Crystals that contain nickel: Poisson's ratio, volume per atom and longitudinal speed of sound

The table that follows gathers 8 crystals that contain nickel together with their Poisson's ratio, volume per atom and longitudinal speed of sound. The values are not measured but calculated, with MACE-MPA-0 as implemented in MACE.

<table>
<tr><th>crystal</th><th>structure</th><th>Poisson's ratio</th><th>volume per atom (Å³)</th><th>longitudinal speed of sound (km/s)</th></tr>
<tr><td>TiNi5Si2B</td><td>Amm2</td><td>0.355</td><td>10.92</td><td>6.2</td></tr>
<tr><td>LiGaNi3Cu3</td><td>Amm2</td><td>0.331</td><td>11.72</td><td>4.8</td></tr>
<tr><td>AlCd2Ni</td><td>Pm</td><td>0.330</td><td>18.13</td><td>3.4</td></tr>
<tr><td>Ni2Cu3Ag</td><td>Amm2</td><td>0.325</td><td>12.62</td><td>4.8</td></tr>
<tr><td>NiCu</td><td>P4/mmm</td><td>0.316</td><td>11.47</td><td>5.2</td></tr>
<tr><td>TiNi2O4</td><td>spinel</td><td>0.310</td><td>10.71</td><td>7.2</td></tr>
<tr><td>LuNiBi</td><td>half-Heusler</td><td>0.279</td><td>21.88</td><td>3.8</td></tr>
<tr><td>MnFe2Ni3</td><td>P2/m</td><td>0.271</td><td>11.55</td><td>5.8</td></tr>
</table>

Of the crystals in the table, LuNiBi has the largest volume per atom, 21.88 Å³, and TiNi2O4 the smallest, 10.71 Å³. On the whole, crystals with a higher longitudinal speed of sound have a smaller volume per atom, although there are exceptions. Consider LuNiBi and AlCd2Ni. The longitudinal speed of sound is 3.8 km/s for LuNiBi and 3.4 km/s for AlCd2Ni, so LuNiBi has the higher longitudinal speed of sound. Its volume per atom, however, is larger: 21.88 Å³, as against 18.13 Å³.